**Table of computed degree of spin polarisation near the Fermi level and mean nearest-neighbour distance for crystals of two elements**

Calculations with PBEsol in VASP provided the degree of spin polarisation near the Fermi level and mean nearest-neighbour distance of the 8 crystals of two elements collected in the following table.

```json
[
  {"crystal": "EuAu5 (P6/mmm)", "degree of spin polarisation (%)": 73.2, "mean nearest-neighbour distance (Å)": 2.85},
  {"crystal": "FeCo4 (C2/m)", "degree of spin polarisation (%)": 64.5, "mean nearest-neighbour distance (Å)": 2.43},
  {"crystal": "Fe3Cu (Cmmm)", "degree of spin polarisation (%)": 9.7, "mean nearest-neighbour distance (Å)": 2.45},
  {"crystal": "Co5Ru3 (P3m1)", "degree of spin polarisation (%)": 14.2, "mean nearest-neighbour distance (Å)": 2.46},
  {"crystal": "Pt7Rh3 (P3m1)", "degree of spin polarisation (%)": 0.4, "mean nearest-neighbour distance (Å)": 2.70},
  {"crystal": "CoRu (CsCl type)", "degree of spin polarisation (%)": 52.8, "mean nearest-neighbour distance (Å)": 2.50},
  {"crystal": "CoW3 (Fm-3m)", "degree of spin polarisation (%)": 14.0, "mean nearest-neighbour distance (Å)": 2.66},
  {"crystal": "Sc2V (P-6m2)", "degree of spin polarisation (%)": 44.2, "mean nearest-neighbour distance (Å)": 2.81}
]
```

The mean nearest-neighbour distance does not follow the degree of spin polarisation near the Fermi level in any recognizable way across the crystals listed. The values of the mean nearest-neighbour distance span the interval between 2.43 Å, found for FeCo4, and 2.85 Å, found for EuAu5.